**Computed degree of spin polarisation near the Fermi level and Fermi velocity of crystals that contain manganese**

The following table reports calculated values of the degree of spin polarisation near the Fermi level and Fermi velocity for 6 crystals that contain manganese, obtained at the LDA level in Elk 10.4.9. Before these calculations, all structures were relaxed using PBEsol.

| crystal | degree of spin polarisation (%) | mean Fermi velocity (×10⁵ m/s) |
|---|---|---|
| MnNiSb (half-Heusler) | 82.4 | 7.583 |
| MnS (rock salt) | 25.9 | 5.456 |
| MnNiAuGe (F-43m) | 10.2 | 4.777 |
| MnZn3 (Cu3Au type) | 0.9 | 4.375 |
| MnNi (CsCl type) | 54.5 | 3.352 |
| MnCoNiGe (F-43m) | 41.4 | 2.814 |

The Fermi velocities do not follow the degrees of spin polarisation near the Fermi level in any recognisable way across these crystals. The degree of spin polarisation near the Fermi level spans the range from 0.9 % for MnZn3 to 82.4 % for MnNiSb.